**Electron affinity and ionisation energy across films with (100) faces**

The table lists 12 films with (100) faces with their electron affinity and ionisation energy. All values come from HSE06 calculations run in the unnamed code. One point on the geometry. The structures come from an earlier relaxation with r2SCAN.

| crystal | crystal structure | film | electron affinity (eV) | ionisation energy (eV) |
|---|---|---|---|---|
| ThHfSi2O8(100) | I-4m2 | 6.9 Å | 2.5 | 8.1 |
| Ag2S3(100) | Fdd2 | 15.0 Å | 4.1 | 5.9 |
| Cu2GeS3(100) | Imm2 | 9.4 Å | 4.8 | 5.8 |
| BeAg2SnSe4(100) | I-4 | 5.9 Å | 5.3 | 5.6 |
| GaIn4Sb5(100) | I-4m2 | 9.3 Å | 3.7 | 4.9 |
| CdSn4Se5(100) | I4/m | 9.3 Å | 3.5 | 4.7 |
| YSc4N5(100) | C2/m | 18.8 Å | 3.1 | 4.3 |
| Mg4NiO5(100) | C2/m | 12.8 Å | 3.6 | 4.1 |
| Sc2GaN3(100) | Cmc2_1 | 5.4 Å | 1.8 | 3.7 |
| Sr2Ca2BiSbO(100) | I4mm | 4.8 Å | 2.3 | 3.2 |
| BaSrCa2Sb2O(100) | I4mm | 9.6 Å | 2.1 | 2.7 |
| Sr2As(100) | I4/mmm | 4.8 Å | 2.1 | 2.2 |

Put the ionisation energy next to the electron affinity. Where the ionisation energy is higher, the electron affinity is mostly larger as well. Not every pair follows this. For ThHfSi2O8(100), the ionisation energy is 8.1 eV, above the 4.9 eV of GaIn4Sb5(100). But the electron affinity of ThHfSi2O8(100) is 2.5 eV, which is smaller than the 3.7 eV of GaIn4Sb5(100). Here is another exception. Ag2S3(100) has the higher ionisation energy, 5.9 eV against 5.6 eV for BeAg2SnSe4(100). Still, its electron affinity is smaller: 4.1 eV against 5.3 eV.